Using SIESTA with vdW-DF-C09, the volume per atom and density of 12 crystals of space group Imma were calculated, and they are listed in the following table. The mean atomic mass is taken from the formula, so it is not an output of the calculations.

```
crystal   volume per atom (Å³)  density (g/cm³)  mean atomic mass (u)
InAu                      20.5            12.63                155.89
ZrWMo                     18.1            11.35                123.67
InAg                      20.5             9.00                111.34
LaGa2                     22.4             6.88                 92.79
InCu                      17.4             8.53                 89.18
MoSe3                     22.5             6.15                 83.22
GeSnO2                    16.0             5.80                 55.83
SrSnO3                    13.5             6.26                 50.87
MoS3                      18.5             4.30                 48.03
SrRuO3                    12.0             6.53                 47.34
MgSnO2                    16.4             4.43                 43.75
MgZnGeO4                  10.4             5.17                 32.33
```

The largest volume per atom belongs to MoSe3, at 22.5 Å³, while MgZnGeO4 has the smallest, at 10.4 Å³. Crystals with a higher mean atomic mass mostly have a larger volume per atom as well.

The tendency does not hold for ZrWMo and MoSe3. Although the mean atomic mass of ZrWMo is higher (123.67 u against 83.22 u), its volume per atom is smaller (18.1 Å³ against 22.5 Å³). MoS3 and SrRuO3 have nearly the same mean atomic mass (48.03 u and 47.34 u) but clearly different volumes per atom (18.5 Å³ and 12.0 Å³). The 5 crystals that contain oxygen have a mean volume per atom of 13.7 Å³, while the others have one of 20.0 Å³.